Results for sheets that contain chlorine, electron affinity and band gap

Below you'll find electron affinity and band gap of 7 sheets that contain chlorine, as calculated with LDA in Quantum ESPRESSO. The crystal structures had been relaxed with r2SCAN+D3(BJ) before these calculations.

```
crystal,form,electron affinity (eV),band gap (eV)
AlCl3,2 layers,2.83,5.143
YCl3,2 layers,3.80,4.629
MgCl2,3 layers,3.58,4.155
CdCl2,single layer,4.40,3.719
ScCl3,single layer,4.60,3.716
BiClO,single layer,5.02,2.652
ZrNCl,2 layers,5.02,1.796
```

Crystals with a larger band gap mostly have a smaller electron affinity, though not in every case. Against the tendency, YCl3 and MgCl2 stand the other way round in electron affinity: YCl3 has the larger band gap (4.629 eV vs. 4.155 eV), but an electron affinity of 3.80 eV, which is larger than 3.58 eV. The largest band gap in the table belongs to AlCl3 at 5.143 eV, and the smallest to ZrNCl at 1.796 eV.